**Minimum direct gap and effective electron mass across crystals of space group P3m1**

The table below lists minimum direct gap and effective electron mass for 9 crystals of space group P3m1. These are calculated values, obtained with LDA using Elk. Before these calculations, the structures had been relaxed with a different method, PBE+D3(BJ). The average atomic mass is just a consequence of the composition, so it is not an output of the calculations.

```json
[
  {"crystal": "Mg2BrCl3", "minimum direct gap (eV)": 4.24, "mean atomic mass (u)": 39.1, "electron mass (mₑ)": 0.34},
  {"crystal": "Al4Se3S", "minimum direct gap (eV)": 2.01, "mean atomic mass (u)": 47.1, "electron mass (mₑ)": 0.68},
  {"crystal": "Li2CuBr2Cl", "minimum direct gap (eV)": 2.10, "mean atomic mass (u)": 45.4, "electron mass (mₑ)": 0.35},
  {"crystal": "WMoTeS3", "minimum direct gap (eV)": 1.24, "mean atomic mass (u)": 83.9, "electron mass (mₑ)": 0.55},
  {"crystal": "Cd2BrCl3", "minimum direct gap (eV)": 2.57, "mean atomic mass (u)": 68.5, "electron mass (mₑ)": 0.32},
  {"crystal": "HfSn3Se6S2", "minimum direct gap (eV)": 0.76, "mean atomic mass (u)": 89.4, "electron mass (mₑ)": 0.48},
  {"crystal": "HfAsI", "minimum direct gap (eV)": 1.66, "mean atomic mass (u)": 126.8, "electron mass (mₑ)": 0.46},
  {"crystal": "TiPI", "minimum direct gap (eV)": 0.69, "mean atomic mass (u)": 68.6, "electron mass (mₑ)": 0.76},
  {"crystal": "ZrPI", "minimum direct gap (eV)": 1.60, "mean atomic mass (u)": 83.0, "electron mass (mₑ)": 0.65}
]
```

In most cases, a crystal whose effective electron mass is larger has a minimum direct gap that is smaller. Al4Se3S goes against this. Its effective electron mass is larger than that of HfSn3Se6S2 (0.68 mₑ against 0.48 mₑ), yet its minimum direct gap is larger (2.01 eV against 0.76 eV).

Of all the entries, TiPI comes out with the largest effective electron mass (0.76 mₑ) and Cd2BrCl3 with the smallest (0.32 mₑ). Splitting the table helps here: the 3 crystals that contain chlorine average 0.34 mₑ in effective electron mass, the others 0.60 mₑ.